For this part of the work we calculated the elastic constant C44, bulk modulus and heat capacity at 300 K of 20 crystals of two elements, using PET-OMAD-S as implemented in UPET, and the results are collected in the table below.

| crystal | structure | C44 (GPa) | bulk modulus (GPa) | isobaric heat capacity at 300 K (J/(K·mol of atoms)) |
|---|---|---|---|---|
| NaF | rock salt | 27 | 46.04 | 24 |
| SiC | P6_3mc | 151 | 212.85 | 14 |
| RbCl | CsCl type | 8 | 19.75 | 27 |
| RhBi | NiAs type | 67 | 126.14 | 25 |
| Si3Sn | P3m1 | 30 | 70.72 | 21 |
| Ni3S2 | R32 | 59 | 142.99 | 22 |
| LiCl | rock salt | 25 | 34.04 | 25 |
| TiC | rock salt | 134 | 276.91 | 17 |
| RbF | rock salt | 11 | 28.55 | 25 |
| YB2 | P6/mmm | 154 | 153.87 | 18 |
| Rb2Te | antifluorite | 6 | 12.40 | 26 |
| OsS2 | Pa-3 | 101 | 197.43 | 21 |
| SnS2 | Fd-3m | 37 | 41.30 | 23 |
| ReSi | P2_13 | 130 | 244.37 | 22 |
| MgB2 | P6/mmm | 68 | 152.66 | 16 |
| PtPb | NiAs type | 33 | 97.91 | 26 |
| Al3Pt | Pm-3n | 55 | 125.27 | 24 |
| ScCu | CsCl type | 54 | 90.34 | 24 |
| TiOs | CsCl type | 113 | 233.92 | 23 |
| AgPt | P4/mmm | 62 | 181.36 | 25 |

In most cases, the crystals whose bulk modulus is higher are also those whose elastic constant C44 is higher. The comparison between TiOs and YB2 runs the other way. Although the bulk modulus of TiOs is higher, at 233.92 GPa against 153.87 GPa, its elastic constant C44 is lower, at 113 GPa against 154 GPa. If we group together the 3 crystals that contain rubidium, their mean elastic constant C44 comes to 8 GPa, while the other crystals average 76 GPa. The elastic constant C44 ranges from 6 GPa for Rb2Te up to 154 GPa for YB2.